## Properties of crystals that contain yttrium: minimum direct gaps

The following entries cover 11 crystals that contain yttrium. Their minimum direct gaps are calculated values, obtained with r2SCAN in VASP 6.6.1. The geometries were taken from an earlier relaxation with PBEsol. The mean atomic mass requires no calculation beyond the formula itself.

| crystal | mean atomic mass (u) | minimum direct gap (eV) |
|---|---|---|
| YSc4N5 (I4/mmm) | 34 | 0.39 |
| Y2Sc4GaN7 (I4mm) | 38 | 0.59 |
| YCuSO (Pmm2) | 50 | 0.59 |
| YSc2GaN4 (Imm2) | 38 | 0.77 |
| YN (rock salt) | 51 | 0.94 |
| YSc5N6 (C2/m) | 33 | 1.06 |
| YAlInN3 (I4mm) | 45 | 1.55 |
| Y3Al3In2N8 (Cm) | 43 | 1.80 |
| YNbO4 (P2/c) | 41 | 4.16 |
| YAlO3 (P6_3/mmc) | 33 | 4.71 |
| Y2O3 (R-3c) | 45 | 5.22 |

The minimum direct gap ranges from 0.39 eV for YSc4N5 to 5.22 eV for Y2O3. Within this set, knowing the minimum direct gap of a crystal says little about its mean atomic mass.